The maximum gap near the Fermi level and defect formation energy of point defects in crystals that contain zinc from calculations

For 12 point defects in crystals that contain zinc, we compute the maximum gap near the Fermi level and defect formation energy with PBEsol, using CP2K, and collect the results in the table below.

```
crystal	crystal structure	defect	max. gap near the Fermi level (eV)	defect formation energy (eV)
ZnCd5Se5S	Pm	Zn-on-Cd antisite (site 5 of 5), cell of 24 atoms	0.42	-0.16
Zn3TeSeS	P3m1	Zn-on-Te antisite, cell of 24 atoms	0.56	2.83
Zn4CdTe4Se	R3m	Te vacancy (site 2 of 4), cell of 29 atoms	0.78	1.31
MgZn6Te7	R3m	Te vacancy (site 3 of 7), cell of 41 atoms	0.94	2.92
ZnCdSiO4	I2_12_12_1	Si interstitial, cell of 29 atoms	1.11	2.88
ZnCd3SeS3	P3m1	S vacancy (site 2 of 3), cell of 31 atoms	1.41	2.77
ZnWO4	P2/c	O vacancy (3-fold site), cell of 23 atoms	1.48	4.93
MgZnCd2S4	Pm	S interstitial, −1.2% biaxial strain in the (001) plane, cell of 33 atoms	1.55	1.02
Mg5ZnO6	Cmmm	O vacancy (site 2 of 4), cell of 23 atoms	1.63	6.72
MgZnSe2	R3m	Se vacancy (next to 3 Mg and 1 Zn), cell of 27 atoms	1.68	3.10
MgZnO2	R-3m	O vacancy, cell of 63 atoms	1.77	5.15
ZnS	I-4m2	S vacancy, −1% biaxial strain in the (001) plane, cell of 31 atoms	2.25	3.68
```

The defect formation energy and the maximum gap near the Fermi level mostly rise together: a higher defect formation energy usually comes with a larger maximum gap near the Fermi level. The trend breaks for the Te vacancy in MgZn6Te7 and the S interstitial in MgZnCd2S4. Although the defect formation energy of the Te vacancy in MgZn6Te7 is higher (2.92 eV, compared with 1.02 eV for the S interstitial in MgZnCd2S4), the maximum gap near the Fermi level of the Te vacancy in MgZn6Te7 is smaller (0.94 eV, compared with 1.55 eV). The same happens with the O vacancy in Mg5ZnO6 and the S vacancy in ZnS. The O vacancy in Mg5ZnO6 has the higher defect formation energy, at 6.72 eV compared with 3.68 eV for the S vacancy in ZnS, but its maximum gap near the Fermi level is smaller, at 1.63 eV against 2.25 eV. The defect energies assume neutral defects and atoms exchanged with the pure elements.